## Bismuth-doped crystals, calculated change in volume per atom, substitution energy and distance to the site's neighbours

Listed: change in volume per atom, substitution energy and distance to the site's neighbours of 10 bismuth-doped crystals. All values were calculated with PET-OMat-S in UPET.

| crystal | crystal structure | defect | change in volume (%) | substitution energy (eV) | mean distance to neighbours (Å) |
|---|---|---|---|---|---|
| RbOs2O6 | Fd-3m | Bi-doped, cell of 36 atoms | 3.395 | 0.7 | 2.2598 |
| Hf2Ti5N7 | C2/m | Bi-doped, cell of 28 atoms | 4.655 | 7.9 | 2.3729 |
| Si4GeC | P3m1 | Bi-doped, −2% biaxial strain in the (0001) plane, cell of 24 atoms | 2.455 | 2.2 | 2.6256 |
| Zn3SeS2 | P3m1 | Bi-doped, cell of 48 atoms | 1.340 | 3.0 | 2.6408 |
| SiGe | R3m | Bi-doped, cell of 30 atoms | 2.526 | 1.5 | 2.6816 |
| Zn2BeCd3S6 | P3m1 | Bi-doped, cell of 36 atoms | 1.406 | 2.1 | 2.7121 |
| Si3Ge4Sn | Amm2 | Bi-doped, cell of 32 atoms | 2.393 | 1.3 | 2.7482 |
| CaMn2Sb2 | P-3m1 | Bi-doped, cell of 30 atoms | 0.239 | 0.5 | 2.8190 |
| In4CuAg3Te8 | P-4 | Bi-doped, cell of 32 atoms | 0.352 | 1.1 | 2.8495 |
| La3Si2 | P4/mbm | Bi-doped, cell of 30 atoms | 1.860 | −0.1 | 2.8981 |

The change in volume per atom ranges from 0.239 % for Bi-doped CaMn2Sb2 to 4.655 % for Bi-doped Hf2Ti5N7. Crystals with a larger distance to the site's neighbours mostly have a smaller change in volume per atom. Against the tendency, the change in volume per atom of Bi-doped Si3Ge4Sn is larger than that of Bi-doped Zn3SeS2 (2.393 % against 1.340 %), although Bi-doped Si3Ge4Sn has the larger distance to the site's neighbours (2.7482 Å against 2.6408 Å).